**Defect formation energy, maximum shift of a host atom and density of states near the Fermi level of point defects in crystals that contain tantalum**

The table lists defect formation energy, maximum shift of a host atom and density of states near the Fermi level for 15 point defects in crystals that contain tantalum, calculated with PBE in VASP.

```
crystal    crystal structure                                                     defect  defect formation energy (eV)  max. shift of a host atom (Å)  DOS within 0.4 eV of the Fermi level (states/eV per atom)
TaNbN2                  Pmm2                        Ta-on-Nb antisite, cell of 32 atoms                           0.1                           0.01                                                        0.1
TaNb2C3                 Immm                        Ta-on-Nb antisite, cell of 30 atoms                          -0.1                           0.01                                                        0.4
HfTa2NbC4               Cmmm                        Ta-on-Nb antisite, cell of 32 atoms                          -0.1                           0.01                                                        0.3
Zr2TaNbN4              P-6m2                        Ta-on-Nb antisite, cell of 32 atoms                           0.1                           0.01                                                        0.4
ZrTaCN                  P3m1                          C-on-N antisite, cell of 36 atoms                           1.5                           0.02                                                        0.2
TaNbVN3                 P3m1                         Ta-on-V antisite, cell of 24 atoms                          -0.2                           0.04                                                        0.1
Ta4C3                    R3m                  C vacancy (site 1 of 3), cell of 27 atoms                           1.9                           0.05                                                        0.4
TaNbC2                  R-3m                               Nb vacancy, cell of 31 atoms                           4.6                           0.07                                                        0.3
Ta5Si3              P6_3/mcm          Si-on-Ta antisite (8-fold site), cell of 32 atoms                           2.9                           0.14                                                        0.6
TaMo7N8                 P3m1                 Mo vacancy (site 3 of 3), cell of 31 atoms                           0.8                           0.15                                                        0.5
TaWAs4                    Cm  As vacancy (next to 3 As, 2 Ta and 3 W), cell of 35 atoms                           1.9                           0.17                                                        0.4
Ta2NbVO8                Cmm2                  O vacancy (site 2 of 4), cell of 23 atoms                           6.1                           0.17                                                        0.4
TaNbCo4                F-43m                               Ta vacancy, cell of 23 atoms                           2.4                           0.32                                                        1.5
ZrTa5C6                P-3m1                           C interstitial, cell of 37 atoms                           4.5                           0.38                                                        0.3
Ta                       bcc                          Ta interstitial, cell of 33 atoms                           6.8                           0.60                                                        1.1
```

Where the defect formation energy is higher, the maximum shift of a host atom is mostly larger as well. The Ta-on-Nb antisite in TaNbN2 is an exception: its defect formation energy is higher than that of the Ta-on-V antisite in TaNbVN3 (0.1 eV against -0.2 eV), yet its maximum shift of a host atom is smaller (0.01 Å against 0.04 Å).